Crystals that contain indium, calculated density and volume per atom

Below are calculated values of the density and volume per atom for 10 crystals that contain indium. The method throughout was GFN1-xTB, run in tblite. Unlike the other columns, the mean atomic mass is not a computed quantity but follows from the formula. Not all of these crystals need exist outside calculations. Some are purely hypothetical, and these results say nothing about whether they can be made.

\begin{tabular}{lrrrr}
\hline
crystal & structure & density (g/cm³) & mean atomic mass (u) & volume per atom (Å³) \\
\hline
InB3As2N2 & R3m & 5.58 & 40.64 & 12.1 \\
Al2GaInP4 & P3m1 & 3.29 & 45.30 & 22.8 \\
Al2InAsP2 & Cm & 3.70 & 50.94 & 22.9 \\
Ga3In4AsN6 & R3m & 6.13 & 59.10 & 16.0 \\
AlIn4As2P3 & R3m & 4.72 & 72.90 & 25.6 \\
In7As2N5 & R3m & 6.38 & 73.12 & 19.0 \\
In5AsP3N & Cc & 5.10 & 75.60 & 24.6 \\
Ga3InAs4 & R3m & 5.32 & 77.96 & 24.3 \\
In2AsP & Pmn2\_1 & 5.11 & 83.88 & 27.3 \\
In6As5N & P31m & 5.84 & 89.79 & 25.5 \\
\hline
\end{tabular}

Volume per atom and mean atomic mass broadly go together here: a larger volume per atom usually comes with a higher mean atomic mass. It does not hold for AlIn4As2P3 against Ga3InAs4: volume per atom 25.6 Å³ against 24.3 Å³, but mean atomic mass 72.90 u against 77.96 u, so the mean atomic mass of AlIn4As2P3 is lower.

Volume per atom runs from 12.1 Å³ for InB3As2N2 up to 27.3 Å³ for In2AsP. Of the crystals listed, 5 contain phosphorus. Their mean volume per atom is 24.6 Å³, whilst the others come to 19.4 Å³.